**Crystals that contain antimony: formation energy, density and volume per atom**

For 10 crystals that contain antimony, the formation energy, density and volume per atom below were calculated with PET-OMAD-S using UPET 0.3.1. The formula, not the calculation, gives the mean atomic mass.

```
crystal       structure  formation energy (eV/atom)  mean atomic mass (u)  density (g/cm³)  volume per atom (Å³)
Al4Sb2AsP           R3m                      -0.254                  57.2              3.8                 25.18
LiBeSb           P6_3mc                      -0.280                  45.9              4.6                 16.48
Al2InBSb2As2       Amm2                       0.059                  71.6              4.9                 24.21
Ga3InSb2As2          Pm                      -0.173                  89.7              5.5                 26.90
CaZn2Sb2          P-3m1                      -0.444                  82.9              5.6                 24.68
LaSb2              Cmce                      -0.829                 127.5              7.2                 29.49
In5Sb4As         P4/mmm                       0.083                 113.6              7.5                 25.30
BaSrPd4Sb4         C2/m                      -0.786                 113.8              8.0                 23.67
NaAu4Sb2           R-3m                      -0.086                 150.6             11.5                 21.69
In2Au3Sb           C2/m                      -0.039                 157.1             12.5                 20.94
```

Where the density is higher, the mean atomic mass is mostly higher as well. Against this, LiBeSb has a higher density than Al4Sb2AsP (4.6 g/cm³ against 3.8 g/cm³) but a lower mean atomic mass (45.9 u against 57.2 u). Density is mean atomic mass over volume per atom. For Al4Sb2AsP the volume per atom is 25.18 Å³, for LiBeSb only 16.48 Å³, so Al4Sb2AsP is less dense despite its heavier atoms. Crystals that contain arsenic (4 in the table) average 5.4 g/cm³ in density, the remaining ones 8.2 g/cm³. Of these crystals, In2Au3Sb has the highest density, at 12.5 g/cm³, and Al4Sb2AsP the lowest density, at 3.8 g/cm³.